The table lists maximum atomic spin moment and maximum gap near the Fermi level for 10 point defects in crystals that contain zirconium. I calculated all values with HSE06 in the unnamed code. The structures were relaxed beforehand with r2SCAN.

```
crystal	crystal structure	defect	max. spin moment of an atom (μB)	max. gap near the Fermi level (eV)
ZrHf2TiO8	I-4	Ti vacancy, cell of 47 atoms	0.785	2.2
ZrHfTi2O8	Cm	Al-doped, cell of 36 atoms	0.282	3.3
Zr3Hf3N4O6	Cm	Zr vacancy (site 3 of 3), cell of 31 atoms	1.163	1.7
ZrHf3O8	Pmm2	Hf vacancy (site 1 of 2), cell of 23 atoms	0.788	3.0
ZrO2	Pca2_1	Y-doped, cell of 24 atoms	0.467	4.0
SrZrO3	Pnma	In-doped, cell of 40 atoms	0.142	4.9
ZrSiO4	I4_1/a	In-doped, cell of 60 atoms	0.123	5.6
Zr3TiO8	P-43m	6.25% N	0.552	3.7
Ba2ZrO4	I4/mmm	Sc-doped, cell of 35 atoms	0.351	4.3
Ba4Zr3O10	I4/mmm	Cs-doped, cell of 34 atoms	0.467	3.8
```

The maximum gap near the Fermi level is largest for In-doped ZrSiO4, with 5.6 eV, and smallest for the Zr vacancy in Zr3Hf3N4O6, with 1.7 eV. Crystals with a larger maximum gap near the Fermi level mostly have a smaller maximum atomic spin moment. Compare Y-doped ZrO2 and Al-doped ZrHfTi2O8. The maximum gap near the Fermi level of Y-doped ZrO2 is larger (4.0 eV against 3.3 eV), but its maximum atomic spin moment, 0.467 μB, is larger than that of Al-doped ZrHfTi2O8, 0.282 μB.